## Net spin moment per atom and band gap in crystals of space group R3c from calculations

Here, 7 crystals of space group R3c are listed with their net spin moment per atom and band gap. Each value was computed with PBE in CP2K.

| crystal | net moment per atom (μB) | band gap (eV) |
|---|---|---|
| TiInO3 | 0.1 | 0.0 |
| HfMnO3 | 0.0 | 2.4 |
| CrFeO3 | 0.0 | 0.7 |
| FeSbO3 | 0.0 | 1.1 |
| NiBiO3 | 0.2 | 0.0 |
| TiFeO3 | 0.0 | 0.2 |
| TiMnO3 | 0.0 | 1.2 |

In most cases, a larger net spin moment per atom goes with a smaller band gap. Band gaps calculated with PBE are usually smaller than measured ones.